## Films that contain gadolinium: net spin moment per atom, band gap, surface energy and ionisation energy

The following table gives net spin moment per atom, band gap, surface energy and ionisation energy for 10 films that contain gadolinium. These are calculated values, obtained with VASP 6.6.1 at the PBE level.

| crystal | crystal structure | film | net moment per atom (μB) | band gap (eV) | surface energy (J/m²) | ionisation energy (eV) |
|---|---|---|---|---|---|---|
| GdCl3(0001) | P6_3/m | 4.1 Å | 1.8 | 2.515 | 0.0 | 8.1 |
| GdVO4(110) | I4_1/amd | 7.7 Å | 1.2 | 2.630 | 0.7 | 7.3 |
| Gd2O3(0001) | P-3m1 | 11.9 Å | 2.8 | 2.943 | 0.7 | 5.9 |
| GdH3O3(0001) | P6_3/m | 9.1 Å | 1.0 | 3.345 | 0.5 | 5.3 |
| GdAgS2(11-20) | R3m | 4.4 Å | 1.8 | 0.967 | 0.4 | 4.7 |
| GdYSb2(11-20) | R-3m | 4.4 Å | 1.8 | 0.536 | 0.9 | 4.3 |
| KGdSeO(11-20) | R3m | 5.8 Å | 1.8 | 1.575 | 0.4 | 4.1 |
| NaGdO2(001) | I4_1/amd | 10.6 Å | 1.8 | 2.440 | 0.6 | 3.9 |
| GdInN2(11-20) | R-3m | 3.5 Å | 1.8 | 0.266 | 1.2 | 3.7 |
| GdO(110) | zinc blende | 7.6 Å | 3.5 | 0.243 | 0.4 | 2.9 |

- GdH3O3(0001) shows the largest band gap in the table, at 3.345 eV, whilst GdO(110) shows the smallest, at 0.243 eV.
- The data suggest that the band gap is generally larger for crystals with a higher ionisation energy.
- This does not hold for every pair. GdCl3(0001) has the higher ionisation energy (8.1 eV against 5.3 eV for GdH3O3(0001)), yet its band gap is smaller: 2.515 eV against 3.345 eV.